# Minimum optical phonon frequency, transverse speed of sound and bulk modulus across crystals that contain potassium

For 18 crystals that contain potassium I calculated the minimum optical phonon frequency, transverse speed of sound and bulk modulus with MACE-MPA-0+D3(BJ), using MACE, and collected the results below.

```
crystal    structure  min. optical phonon at Γ (cm⁻¹)  transverse speed of sound (km/s)  bulk modulus (GPa)
K2LaLuTe4       C2/m                            51.14                             1.762                  27
K2LaAlTe4       C2/m                            21.04                             1.885                  31
K2BiSbO4          C2                            74.32                             1.923                  32
K2LaScTe4       C2/m                            59.07                             1.935                  28
KLaAu4O8         I-4                            91.03                             1.976                  90
KLaC2O6           Cm                            75.25                             2.286                  32
KSbS2           R-3m                            58.35                             2.431                  43
KHf2BiO6        Amm2                            41.51                             2.998                 140
KLaHf2O6        Pmm2                            39.63                             3.331                 154
KScZr2O6        Amm2                            59.73                             3.431                 129
KLaHf2O6      P4/mmm                           -56.86                             3.484                 178
KScSn2O6        Amm2                            51.44                             3.544                 126
K3Ca2SbO6       Fddd                            83.75                             3.567                  78
KLaZr2O6        Pmm2                            49.13                             3.626                 142
KLaSn2O6      P4/mmm                            62.55                             3.700                 158
KLiTa2O6        Cmmm                          -237.47                             3.897                 136
KScTi2O6      P4/mmm                          -263.58                             4.153                 188
KYSi2O6        I-42m                            32.19                             5.702                 228
```

The bulk modulus runs from 27 GPa for K2LaLuTe4 up to 228 GPa for KYSi2O6. There is a rough trend. A higher transverse speed of sound usually comes with a higher bulk modulus. K3Ca2SbO6 and KHf2BiO6 go against this. K3Ca2SbO6 has the higher transverse speed of sound of the two (3.567 km/s against 2.998 km/s), yet its bulk modulus is lower: 78 GPa against 140 GPa. The same thing happens with KLiTa2O6 and KLaHf2O6 (P4/mmm). With 3.897 km/s, KLiTa2O6 has the higher transverse speed of sound (against 3.484 km/s for KLaHf2O6 (P4/mmm)), but its bulk modulus is lower: 136 GPa against 178 GPa. A negative number in the phonon table marks an imaginary frequency. That means the structure is not stable in this form.